## Films with (110) faces that contain phosphorus compared by minimum direct gap, ionisation energy and electron affinity

For 8 films with (110) faces that contain phosphorus, minimum direct gap, ionisation energy and electron affinity were calculated with HSE06@PBE, using GPAW 26.7.0. The results are collected below. Structure relaxation had been done beforehand with PBEsol.

| crystal | crystal structure | film | minimum direct gap (eV) | ionisation energy (eV) | electron affinity (eV) |
|---|---|---|---|---|---|
| B3AsP2(110) | – | 10 Å, As at the surface | 2.5 | 5.6 | 4.316 |
| AlP(110) | – | 12 Å, P at the surface | 2.4 | 6.2 | 4.267 |
| CdGeP2(110) | I-42d | 8.1 Å | 1.7 | 5.7 | 4.227 |
| MgSiP2(110) | I-42d | 16.2 Å | 1.9 | 5.9 | 4.042 |
| Ga5As2P3(110) | – | 10 Å, As at the surface | 2.2 | 5.4 | 3.996 |
| Be5Sn5Sb4P6(110) | – | 10 Å, Sb at the surface | 1.0 | 4.8 | 3.928 |
| Si4PN3O2(110) | – | 9 Å, P at the surface | 2.9 | 6.4 | 3.484 |
| LuPO4(110) | I4_1/amd | 9.6 Å | 6.5 | 8.9 | 2.367 |

For most crystals, the larger the minimum direct gap, the higher the ionisation energy. B3AsP2(110) and MgSiP2(110) go against this. B3AsP2(110) has the larger minimum direct gap (2.5 eV against 1.9 eV), yet its ionisation energy, 5.6 eV, is lower than that of MgSiP2(110), 5.9 eV. LuPO4(110) has the highest ionisation energy in the table (8.9 eV), and Be5Sn5Sb4P6(110) has the lowest ionisation energy (4.8 eV).